We calculated volume per atom, density, formation energy and bulk modulus for 16 crystals of space group C2/m that contain sulfur. The method was PET-OMat-S+D3(BJ), and the program was UPET 0.3.1.

```
crystal     volume per atom (Å³)  density (g/cm³)  formation energy (eV/atom)  bulk modulus (GPa)
RbKLa2S4                  29.120            3.782                     −2.0288                  40
InSbS                     28.065            5.298                     −0.3474                  21
Bi4Se5S                   27.807            7.541                     −0.4116                  36
Bi4TeS5                   26.974            6.918                     −0.3789                  35
Sn3Se4S2                  24.765            5.484                     −0.4298                  34
Hf2Se3S                   23.705            7.308                     −1.4299                  39
HfSnSeS3                  22.975            5.690                     −1.0132                  39
HfTiSn2S8                 21.863            4.559                     −0.9827                  46
ZrHfS4                    21.661            5.085                     −1.6889                  42
ZrHf2S6                   21.604            5.471                     −1.6954                  42
TiSn2S6                   21.285            4.140                     −0.7788                  40
Zr4HfPtS12                21.274            4.871                     −1.4272                  40
Ag2BiSbS4                 21.009            6.666                     −0.3050                  72
ZrPtS4                    20.143            5.696                     −0.9737                  43
Ag2BiAsS4                 19.912            6.545                     −0.2341                  73
Ag2BiPS4                  19.190            6.316                     −0.1625                  73
```

Consider Zr4HfPtS12 and Ag2BiSbS4. Their volume per atom is almost equal, at 21.274 Å³ and 21.009 Å³. Their bulk modulus is not, at 40 GPa and 72 GPa. Crystals with a larger volume per atom mostly have a lower bulk modulus. One exception involves RbKLa2S4 and Sn3Se4S2. Of the two, RbKLa2S4 has the larger volume per atom, 29.120 Å³ to 24.765 Å³. Its bulk modulus, at 40 GPa, is higher than the 34 GPa of Sn3Se4S2. For the 3 crystals that contain silver, the mean bulk modulus is 73 GPa. For the rest it is 38 GPa.